### Densities of states near the Fermi level of crystals of space group Amm2

Calculated values of densities of states near the Fermi level are reported here for 7 crystals of space group Amm2. They were obtained with GPAW 26.7.0 at the LDA level. The atomic positions and cell parameters used were those obtained from a previous PBE relaxation. The mean atomic mass is fixed by the chemical formula and is therefore not a result of the calculations.

```
crystal      DOS within 0.2 eV of the Fermi level (states/eV per atom)  mean atomic mass (u)
Ga2In2SbN3                                                         0.2                    67
Y2GaSn2As                                                          0.4                    93
ZrGeS3O                                                            0.3                    46
TiAl4Mo                                                            0.5                    42
ZrHfS3O                                                            0.0                    64
Ta2Au2P3Cl3                                                        0.4                    96
TaW2CN2                                                            0.3                    98
```

TiAl4Mo shows the highest density of states near the Fermi level of all entries, 0.5 states/eV per atom. At the other end of the range lies ZrHfS3O, with 0.0 states/eV per atom. For the crystals considered here, knowing the density of states near the Fermi level gives little indication of the mean atomic mass.